### Calculated densities for crystals of space group R-3m

I ran 13 crystals of space group R-3m through VASP at the PBE level. The table gives their densities. The mean atomic mass only depends on the formula. It isn't one of the calculated values.

| crystal | density (g/cm³) | mean atomic mass (u) |
|---|---|---|
| NaInS2 | 3.88 | 50 |
| Ta2Nb3P5 | 8.12 | 80 |
| Sn2NCl | 5.67 | 72 |
| Ag3Au | 12.12 | 130 |
| Sc4BN5 | 4.19 | 26 |
| InAgS2 | 5.85 | 72 |
| ScAlP2 | 3.17 | 33 |
| Co3Ir | 12.62 | 92 |
| PtPbCl6 | 3.64 | 77 |
| TiAl4Co | 3.46 | 36 |
| AgSbS2 | 5.66 | 73 |
| CoPtRu2Si8 | 6.34 | 57 |
| Nb8C5 | 7.67 | 62 |

- If you sort by mean atomic mass, the density mostly rises along with it. A higher mean atomic mass tends to mean a higher density.
- CoPtRu2Si8 and PtPbCl6 are a counterexample. With 77 u against 57 u, PtPbCl6 has the higher mean atomic mass. But its density is lower: 3.64 g/cm³, against 6.34 g/cm³ for CoPtRu2Si8.
- Each atom in PtPbCl6 takes up 35.1 Å³, in CoPtRu2Si8 only 14.9 Å³. So PtPbCl6 is less dense, although its atoms are heavier.
- Another case is AgSbS2 against Nb8C5. With 73 u against 62 u, AgSbS2 has the higher mean atomic mass. Even so, its density is lower: 5.66 g/cm³ for AgSbS2 and 7.67 g/cm³ for Nb8C5.
- The atoms of AgSbS2 are heavier, but AgSbS2 is still less dense than Nb8C5. Each atom takes more room, 21.5 Å³ against 13.4 Å³. That explains it.
- ScAlP2 has the lowest density here, 3.17 g/cm³. At the other end is Co3Ir, with 12.62 g/cm³.